The table below lists the reflectance at 589 nm and volume per atom of 10 crystals that contain silicon, all calculated with HSE06 in VASP.

| crystal | reflectance at 589 nm (%) | volume per atom (Å³) |
|---|---|---|
| CdCu2SiTe4 (Aem2) | 31 | 28.4 |
| MgSiAs2 (I-42d) | 27 | 23.3 |
| SiC2N4 (Pn-3m) | 5 | 20.9 |
| SiPb6O8 (F-43m) | 13 | 20.3 |
| SiSn6O8 (F-43m) | 15 | 18.6 |
| SiGe6O8 (F-43m) | 12 | 16.2 |
| SiO2 (P3_221) | 4 | 13.1 |
| FeSi (P2_13) | 40 | 10.5 |
| SiC (zinc blende) | 18 | 10.3 |
| GeSiO3 (cubic perovskite) | 17 | 9.1 |

FeSi tops the list for reflectance at 589 nm with 40 %, while SiO2 comes last with 4 %. As for volume per atom and reflectance at 589 nm, the table gives no sign that one tracks the other. Among the 5 crystals that contain oxygen, the mean reflectance at 589 nm is 12 %. For all the others it is 24 %.